The following table contains calculated values of the band gaps for 7 crystals of space group Pnma. The calculations were carried out in VASP with PBE. The values of the mean atomic mass follow directly from the chemical formula and are not calculated results.

| crystal | mean atomic mass (u) | band gap (eV) |
|---|---|---|
| PbF2 | 81.7 | 4.4 |
| SnO2 | 50.2 | 1.2 |
| NiSi | 43.4 | 0.0 |
| K | 39.1 | 0.0 |
| Al | 27.0 | 0.0 |
| HC2Cl5 | 25.3 | 4.7 |
| AlN | 20.5 | 3.5 |

The values of the band gap and of the mean atomic mass show no evident relation to each other in this table.